Calculated mean nearest-neighbour distance and formation energy of crystals that contain gallium

The mean nearest-neighbour distance and formation energy given here for 17 crystals that contain gallium come from PBEsol calculations in VASP.

| crystal | mean nearest-neighbour distance (Å) | formation energy (eV/atom) |
|---|---|---|
| GaCN2 (P6_3/mmc) | 1.484 | 0.074 |
| GaNi2Ru (Heusler) | 2.501 | -0.009 |
| Al2GaBi2P (Imm2) | 2.498 | -0.043 |
| Ga2InN3 (P2_1/m) | 1.969 | -0.073 |
| AlGa4In3Sb8 (Pm) | 2.683 | -0.073 |
| Ga4In4Bi3SbAs4 (R3m) | 2.566 | -0.081 |
| GaIn4N5 (R3m) | 2.090 | -0.094 |
| NbGa10Mo (R-3) | 2.679 | -0.154 |
| Ga3SbAs2 (P3m1) | 2.479 | -0.217 |
| Ga2In3As4P (R3m) | 2.513 | -0.222 |
| Ga3In2BN6 (P3m1) | 1.878 | -0.234 |
| Ga3In2As5 (C2) | 2.490 | -0.259 |
| YGa5N6 (P2/m) | 2.093 | -0.406 |
| Y2GaAg (P4/mmm) | 3.071 | -0.501 |
| Ga2Se3 (P6_122) | 2.390 | -0.529 |
| Al2GaInN4 (P3m1) | 1.929 | -0.843 |
| AlGaB2O6 (R-3) | 1.498 | -2.529 |

The mean nearest-neighbour distance is largest for Y2GaAg and smallest for GaCN2, at 3.071 Å and 1.484 Å. No clear link between mean nearest-neighbour distance and formation energy appears here. With almost equal mean nearest-neighbour distance, 1.484 Å for GaCN2 and 1.498 Å for AlGaB2O6, the two differ clearly in formation energy: 0.074 eV/atom against -2.529 eV/atom.